## Films that contain iron: net spin moment per atom and density of states near the Fermi level

This section looks at 15 films that contain iron. For each of them, the net spin moment per atom and density of states near the Fermi level were calculated with r2SCAN, using the unnamed plane-wave code. The crystal structures used here had been relaxed beforehand with a different method, PBEsol.

| crystal | crystal structure | film | net moment per atom (μB) | DOS within 0.2 eV of the Fermi level (states/eV per atom) |
|---|---|---|---|---|
| MnFe2Co(110) | P4/mmm | 3.9 Å | 2.8 | 0.911 |
| MnFe5(100) | P2/m | 7.2 Å | 2.5 | 0.758 |
| Mn2Fe2Co(100) | C2/m | 11.5 Å | 2.4 | 0.799 |
| FeCo2(11-20) | P-6m2 | 3.7 Å | 2.3 | 0.702 |
| MnFe2Co3Ni(100) | – | 10 Å, Mn at the surface | 2.3 | 0.740 |
| Mn4Fe9Co2(001) | – | 13 Å, Co at the surface | 2.0 | 0.826 |
| FeNi(100) | C2/m | 16.2 Å | 1.7 | 0.796 |
| FeCo2Ni2(100) | C2/m | 14.2 Å | 1.6 | 0.913 |
| Fe2Si(001) | I4/mmm | 17.6 Å | 1.3 | 0.713 |
| FeSn(10-10) | P6/mmm | 16.5 Å | 1.2 | 0.608 |
| LiFeO2(11-20) | R-3m | 8.4 Å | 1.1 | 0.419 |
| Mn5Fe3Ru2B10(100) | – | 7 Å, Ru at the surface | 0.8 | 0.395 |
| FeP(100) | Pnma | 7.6 Å | 0.8 | 0.711 |
| FeCoB2(100) | I-4m2 | 4.4 Å | 0.7 | 0.590 |
| FeOsMoB4(001) | – | 12 Å, Os at the surface | 0.1 | 0.370 |

On the whole, the density of states near the Fermi level tends to be higher where the net spin moment per atom is larger. An exception is MnFe5(100): its net spin moment per atom is larger than that of FeCo2Ni2(100) (2.5 μB against 1.6 μB), yet its density of states near the Fermi level is lower (0.758 states/eV per atom against 0.913 states/eV per atom). Among these crystals, the net spin moment per atom is largest for MnFe2Co(110) (2.8 μB) and smallest for FeOsMoB4(001) (0.1 μB). The 3 crystals that contain boron have a mean net spin moment per atom of 0.5 μB, while the others have a mean net spin moment per atom of 1.8 μB.